# A comparison of longitudinal speed of sound, Debye temperature and lattice parameter a across crystals with the fluorite structure

This section turns to 7 crystals with the fluorite structure, whose longitudinal speed of sound, Debye temperature and lattice parameter a were computed with r2SCAN+rVV10 as implemented in VASP and are listed in the table that follows.

| crystal | longitudinal speed of sound (km/s) | elastic Debye temperature (K) | a (Å) |
|---|---|---|---|
| ZrO2 | 8.194 | 651 | 5.08 |
| HfO2 | 6.392 | 512 | 5.02 |
| CeO2 | 6.522 | 473 | 5.42 |
| SrF2 | 5.384 | 378 | 5.77 |
| CdF2 | 5.096 | 338 | 5.38 |
| PbF2 | 3.788 | 229 | 5.89 |
| HgF2 | 3.861 | 209 | 5.54 |

Looking across the table, the Debye temperature is mostly lower where the lattice parameter a is larger, even if this does not hold for every pair of crystals. ZrO2 runs against this tendency: its lattice parameter a of 5.08 Å is larger than that of HfO2 (5.02 Å), yet its Debye temperature, 651 K, is higher than the 512 K found for HfO2. Taken as a group, the 3 crystals that contain oxygen show a mean lattice parameter a of 5.17 Å, compared with 5.64 Å for the others. The largest lattice parameter a in the table is found for PbF2, namely 5.89 Å, and the smallest for HfO2, namely 5.02 Å.